Below are calculated values of band gaps for 12 crystals of space group P6_3/mmc that contain oxygen. The calculations used r2SCAN in VASP. The geometries used here come from an earlier relaxation with PBE. Unlike the other columns, the mean atomic mass follows directly from the formula.

| crystal | band gap (eV) | mean atomic mass (u) |
|---|---|---|
| TlAuO2 | 0.0 | 108.3 |
| HgBiO2 | 0.0 | 110.4 |
| InNiO3 | 0.0 | 44.3 |
| InCoO3 | 0.0 | 44.4 |
| InAuO2 | 0.2 | 85.9 |
| InCuO2 | 0.5 | 52.6 |
| InAgO2 | 0.6 | 63.7 |
| Zn2In2O5 | 1.2 | 48.9 |
| Sc2Zn2O5 | 3.0 | 33.4 |
| YScO3 | 3.7 | 36.4 |
| Na2CO3 | 3.8 | 17.7 |
| MgO | 3.9 | 20.2 |

In the series InCuO2 0.5 eV, InAgO2 0.6 eV, InAuO2 0.2 eV, one element moves down its group of the periodic table. The band gap does not change in one direction throughout. Where the band gap is larger, the mean atomic mass is mostly lower. InAgO2 has a larger band gap than InNiO3, at 0.6 eV against 0.0 eV. Yet its mean atomic mass is higher, at 63.7 u against 44.3 u. The mean band gap is 0.4 eV for the 6 crystals that contain indium. It is 2.4 eV for the remaining ones.